**Ionisation energy, minimum direct gap and electron affinity for a set of films that contain antimony**

The table lists ionisation energy, minimum direct gap and electron affinity for 11 films that contain antimony. All values were calculated with HSEsol in VASP. Relaxation of the structures was done earlier, with PBEsol, a different method.

| crystal | crystal structure | film | ionisation energy (eV) | minimum direct gap (eV) | electron affinity (eV) |
|---|---|---|---|---|---|
| PaSbAs(100) | – | 9 Å, As at the surface | 4.47 | 0.560 | 4.0 |
| Sn2Sb2Te5(010) | Cm | 12.4 Å | 4.87 | 0.920 | 4.0 |
| InSb(10-10) | – | 12 Å, Sb at the surface | 4.97 | 1.158 | 3.8 |
| Ga3SbAs2(100) | I-4m2 | 10.3 Å | 5.10 | 1.254 | 4.0 |
| Sb4Te3Se3(010) | C2/m | 8.3 Å | 5.21 | 1.269 | 4.1 |
| In3Sb2As(10-10) | – | 12 Å, As at the surface | 5.22 | 1.071 | 4.1 |
| AlIn2Sb2As(11-20) | P3m1 | 6.6 Å | 5.30 | 0.988 | 4.6 |
| Ga4InSbAs4(11-20) | R3m | 4.1 Å | 5.57 | 2.248 | 3.5 |
| AlSb(110) | zinc blende | 4.4 Å | 5.65 | 2.219 | 3.6 |
| Sb2TeSeS(010) | P2_1/m | 4.1 Å | 5.84 | 2.436 | 3.5 |
| Al4SbAs2P(11-20) | R3m | 4.1 Å | 6.08 | 2.602 | 3.6 |

The largest minimum direct gap is found for Al4SbAs2P(11-20) (2.602 eV), the smallest for PaSbAs(100) (0.560 eV). A higher ionisation energy mostly goes with a larger minimum direct gap here. Compare AlIn2Sb2As(11-20) (ionisation energy 5.30 eV, minimum direct gap 0.988 eV) with Ga3SbAs2(100) (ionisation energy 5.10 eV, minimum direct gap 1.254 eV). AlIn2Sb2As(11-20) has the higher ionisation energy, yet the smaller minimum direct gap.